# Computed volume per atom and density of crystals that contain zirconium

Calculations with PBE in VASP supplied the volume per atom and density shown here for 8 crystals that contain zirconium. Values of mean atomic mass follow from the formula alone.

```
crystal           volume per atom (Å³)  density (g/cm³)  mean atomic mass (u)
Zr2CrN2 (P-3m1)                  15.78              5.5                    52
RbZr2 (P-62m)                    28.45              5.2                    89
ZrSeBr (P-6m2)                   22.14              6.3                    83
ZrP2 (P6_3/mmc)                  16.76              5.1                    51
La2ZrO3 (P6/mmm)                 28.57              4.0                    70
Zr2Si3 (P-3m1)                   18.82              4.7                    53
Zr6RuGe (Fm-3m)                  20.43              7.3                    90
SrZrO2 (Cmmm)                    16.08              5.4                    53
```

Across the table, mean atomic mass mostly increases along with volume per atom, so a larger volume per atom tends to mean a higher mean atomic mass. La2ZrO3 and Zr6RuGe run against this tendency: La2ZrO3 has the larger volume per atom of the two (28.57 Å³ against 20.43 Å³), yet its mean atomic mass is lower (70 u against 90 u). RbZr2 and La2ZrO3 have nearly the same volume per atom (28.45 Å³ and 28.57 Å³) but clearly different mean atomic mass: 89 u against 70 u.